For 13 crystals of 5 elements I computed the maximum atomic spin moment, degree of spin polarisation near the Fermi level and density of states near the Fermi level with r2SCAN. The calculations were carried out in VASP, and the table summarizes the results. For the geometries, I used structures relaxed beforehand with a different method, PBE. The mean atomic mass follows from the formula and does not depend on the calculations.

| crystal | structure | max. spin moment of an atom (μB) | degree of spin polarisation (%) | mean atomic mass (u) | DOS within 0.2 eV of the Fermi level (states/eV per atom) |
|---|---|---|---|---|---|
| BaSrCoNiO5 | Pmmm | 2.7 | 85.67 | 46.95 | 0.644 |
| BaSrTiRuO6 | F-43m | 1.4 | 100.00 | 46.99 | 0.216 |
| ZrTi2TaVN5 | Imm2 | 1.8 | 14.76 | 48.89 | 0.448 |
| SrCaHfRuO6 | F-43m | 1.5 | 100.00 | 50.33 | 0.256 |
| SrCaDySbO6 | F-43m | 4.8 | 100.00 | 50.80 | 0.662 |
| BaSrMgReO6 | F-43m | 0.8 | 99.45 | 53.15 | 0.359 |
| CaZrRuPbO6 | F-43m | 1.5 | 100.00 | 53.56 | 0.259 |
| SrDyCdSbO6 | F-43m | 5.0 | 91.41 | 58.03 | 0.555 |
| BaSrDySbO6 | F-43m | 4.8 | 100.00 | 60.52 | 0.670 |
| BaSrRuPbO6 | I-4 | 1.9 | 5.15 | 62.92 | 0.187 |
| BaSrCrBiSe6 | F-43m | 2.9 | 25.80 | 95.98 | 0.779 |
| BaSrFeBiSe6 | F-43m | 3.3 | 30.01 | 96.36 | 0.542 |
| SrCrPbBiSe6 | F-43m | 2.9 | 22.25 | 102.96 | 0.695 |

I find the largest maximum atomic spin moment for SrDyCdSbO6 (5.0 μB) and the smallest maximum atomic spin moment for BaSrMgReO6 (0.8 μB). As a rule, though not without exception, a crystal with a higher density of states near the Fermi level also has a larger maximum atomic spin moment here.

This does not hold for BaSrCrBiSe6 and SrDyCdSbO6. Although BaSrCrBiSe6 has the higher density of states near the Fermi level (0.779 states/eV per atom against 0.555 states/eV per atom), its maximum atomic spin moment (2.9 μB) is smaller than that of SrDyCdSbO6 (5.0 μB). I also find the opposite behaviour for BaSrMgReO6 and BaSrRuPbO6, where the higher density of states near the Fermi level belongs to BaSrMgReO6 (0.359 states/eV per atom, compared with 0.187 states/eV per atom for BaSrRuPbO6) but the maximum atomic spin moment of BaSrMgReO6, 0.8 μB, is smaller than the 1.9 μB obtained for BaSrRuPbO6. Averaged over the 3 crystals that contain dysprosium, the maximum atomic spin moment is 4.9 μB. For the other crystals the mean is 2.1 μB.